Calculations with PBE in the unnamed plane-wave code gave the net spin moment per atom and volume per atom of 9 crystals of space group P2/m, which are listed in the table. Mean atomic masses were taken from the formulas, not from the calculations.

<table>
<tr><th>crystal</th><th>mean atomic mass (u)</th><th>net moment per atom (μB)</th><th>volume per atom (Å³)</th></tr>
<tr><td>Fe3NiPt</td><td>84</td><td>1.8</td><td>12.67</td></tr>
<tr><td>Ni3Cu3Ir2</td><td>94</td><td>0.2</td><td>12.44</td></tr>
<tr><td>AlCuSb4O12</td><td>43</td><td>0.0</td><td>11.78</td></tr>
<tr><td>Fe3CoNi8</td><td>58</td><td>1.3</td><td>11.12</td></tr>
<tr><td>Ti3TaO8</td><td>38</td><td>0.1</td><td>11.11</td></tr>
<tr><td>Zr2TiCrN4</td><td>42</td><td>0.0</td><td>10.66</td></tr>
<tr><td>Hf2TiVN4</td><td>64</td><td>0.0</td><td>10.61</td></tr>
<tr><td>LiCo2O4</td><td>27</td><td>0.1</td><td>9.52</td></tr>
<tr><td>Li4MnCo3O8</td><td>24</td><td>0.4</td><td>8.52</td></tr>
</table>

- In most pairs of crystals, the one with the larger volume per atom also had the higher mean atomic mass.
- An example that did not follow was AlCuSb4O12 against Hf2TiVN4. The volume per atom was 11.78 Å³ for AlCuSb4O12 and 10.61 Å³ for Hf2TiVN4, yet the mean atomic mass of AlCuSb4O12 (43 u) was lower than that of Hf2TiVN4 (64 u).
- At the two ends of the range of volume per atom stood Fe3NiPt with 12.67 Å³ and Li4MnCo3O8 with 8.52 Å³.
- Of the crystals in the table, 3 contain cobalt. Their mean volume per atom was 9.72 Å³, against 11.54 Å³ for the others.